## Elemental crystals: density of states near the Fermi level and Fermi velocity

Here you will find calculated values of the density of states near the Fermi level and Fermi velocity for 14 elemental crystals. The calculations were done with revPBE in FLEUR. The calculations use structures that had first been relaxed with PBEsol.

```
crystal  structure  DOS within 0.2 eV of the Fermi level (states/eV per atom)  mean Fermi velocity (×10⁵ m/s)
Au             bcc                                                      0.279                          14.178
Zn             hcp                                                      0.196                          13.841
Ag        P6_3/mmc                                                      0.268                          13.744
Na             bcc                                                      0.454                          10.777
K              bcc                                                      0.739                           8.285
Ru             fcc                                                      1.054                           6.950
Rh             fcc                                                      1.274                           6.202
Nb             bcc                                                      1.483                           5.720
V              bcc                                                      1.711                           4.086
Co             fcc                                                      1.119                           3.848
Ti             fcc                                                      1.634                           3.546
Lu             hcp                                                      1.628                           3.071
Sr             bcc                                                      1.177                           2.860
Pd             hcp                                                      2.284                           2.322
```

Crystals with a higher Fermi velocity mostly have a lower density of states near the Fermi level, though not in every case. Not every pair follows the trend. V, whose Fermi velocity is higher than that of Sr (4.086 ×10⁵ m/s versus 2.860 ×10⁵ m/s), has a density of states near the Fermi level of 1.711 states/eV per atom, which is higher than the 1.177 states/eV per atom found for Sr. The Fermi velocity ranges from 2.322 ×10⁵ m/s for Pd to 14.178 ×10⁵ m/s for Au.